## Crystals of space group Imm2 that contain carbon: density, lattice parameter a and density of states near the Fermi level

Below are density, lattice parameter a and density of states near the Fermi level of 9 crystals of space group Imm2 that contain carbon. None of the values is measured. They were computed in GPAW 26.7.0 with PBEsol.

```
crystal   density (g/cm³)   a (Å)  DOS within 0.2 eV of the Fermi level (states/eV per atom)
Ge3C2                 5.9  3.3153                                                      0.084
Si2Ge3C               4.5  3.6190                                                      0.101
Si5Ge3C2              4.0  3.4954                                                      0.106
W3MoC4               14.1  2.8984                                                      0.163
Si7C3                 2.9  3.2102                                                      0.164
Ta3VWC5              13.3  3.0896                                                      0.446
MoSi2C3               4.7  3.0304                                                      0.467
TaMoC2               11.6  2.9421                                                      0.589
TaNbC2               10.9  3.0231                                                      0.812
```

The trend is negative. A larger lattice parameter a usually comes with a lower density of states near the Fermi level. Compare MoSi2C3 with W3MoC4. The lattice parameter a of MoSi2C3 is larger, at 3.0304 Å against 2.8984 Å. The density of states near the Fermi level of MoSi2C3 is higher, at 0.467 states/eV per atom against 0.163 states/eV per atom. This breaks the trend. For density of states near the Fermi level, TaNbC2 leads with 0.812 states/eV per atom. Ge3C2 comes last with 0.084 states/eV per atom.